For each of 6 crystals of space group P-6m2 that contain fluorine, the table gives lattice parameter a, formation energy and band gap. These are r2SCAN results obtained with GPAW.

```
crystal    a (Å)  formation energy (eV/atom)  band gap (eV)
Zn2PF     4.0548                     −1.0176          0.000
CsCdCO3F  5.1257                     −1.8359          2.141
NaCdCO3F  4.9719                     −1.8431          2.970
NaSrCO3F  5.1824                     −2.4915          4.176
KSrCO3F   5.2375                     −2.6060          4.737
RbSrCO3F  5.2828                     −2.6117          4.792
```

The table shows a tendency toward a lower formation energy in crystals with a larger lattice parameter a. The tendency does not hold for CsCdCO3F and NaCdCO3F. Although the lattice parameter a of CsCdCO3F (5.1257 Å) is larger than that of NaCdCO3F (4.9719 Å), its formation energy (−1.8359 eV/atom) is higher than that of NaCdCO3F (−1.8431 eV/atom). Synthesizability is not addressed here. Some of the crystals are known only on paper.